**Crystals of space group R3m and their calculated density of states near the Fermi level and Fermi velocity**

What you see in the table are the density of states near the Fermi level and Fermi velocity of 7 crystals of space group R3m, calculated with PBEsol using CP2K 2026.2. These calculations use structures that were relaxed with a different method, PBE. The mean atomic mass is just the formula's atomic masses averaged, so it is not an output of the calculations.

| crystal | mean atomic mass (u) | DOS within 0.2 eV of the Fermi level (states/eV per atom) | mean Fermi velocity (×10⁵ m/s) |
|---|---|---|---|
| LuYBiAs | 136.94 | 0.2 | 6.834 |
| CaHfPN | 65.89 | 0.2 | 5.676 |
| CaZrPN | 44.07 | 0.2 | 5.522 |
| CdHgAsF | 101.73 | 0.3 | 4.170 |
| CuSbSe2 | 85.81 | 0.5 | 3.940 |
| CuBiSe2 | 107.62 | 0.4 | 3.646 |
| WSiC2 | 58.99 | 0.4 | 3.451 |

If you scan the Fermi velocity column, the top value belongs to LuYBiAs with 6.834 ×10⁵ m/s and the bottom value to WSiC2 with 3.451 ×10⁵ m/s. The Fermi velocity and the density of states near the Fermi level mostly pull in opposite directions here. Where the Fermi velocity is higher, the density of states near the Fermi level is usually lower. CuSbSe2 and WSiC2 go against the trend. CuSbSe2 has the higher Fermi velocity of the two (3.940 ×10⁵ m/s versus 3.451 ×10⁵ m/s), but its density of states near the Fermi level of 0.5 states/eV per atom is higher than the 0.4 states/eV per atom we get for WSiC2.